### Calculated values of maximum gap near the Fermi level and substitution energy for boron-doped crystals

Calculations with PBEsol in SIESTA 5.4.2 gave the maximum gap near the Fermi level and substitution energy of 6 boron-doped crystals, which are listed in the table.

| crystal | crystal structure | defect | max. gap near the Fermi level (eV) | substitution energy (eV) |
|---|---|---|---|---|
| Hf2GeO6 | C222 | B-doped, cell of 36 atoms | 3.883 | -0.36 |
| HfGeO4 | Cmmm | B-doped, −0.8% biaxial strain in the (010) plane, cell of 24 atoms | 2.316 | 1.43 |
| SiC | wurtzite | B-doped, cell of 36 atoms | 1.802 | 2.19 |
| ZrHfSi2O8 | I-4m2 | B-doped, cell of 48 atoms | 4.290 | 3.33 |
| Si3GeO8 | P-4 | B-doped, cell of 24 atoms | 5.237 | 3.50 |
| SiO2 | C2/c | B-doped, cell of 24 atoms | 5.510 | 3.52 |

Crystals with a larger maximum gap near the Fermi level mostly had a higher substitution energy as well. An exception appeared between B-doped Hf2GeO6 and B-doped SiC. The maximum gap near the Fermi level was 3.883 eV for B-doped Hf2GeO6 and 1.802 eV for B-doped SiC, but the substitution energy was -0.36 eV and 2.19 eV, so the substitution energy of B-doped Hf2GeO6 was lower. The maximum gap near the Fermi level was largest for B-doped SiO2, with 5.510 eV, and smallest for B-doped SiC, with 1.802 eV.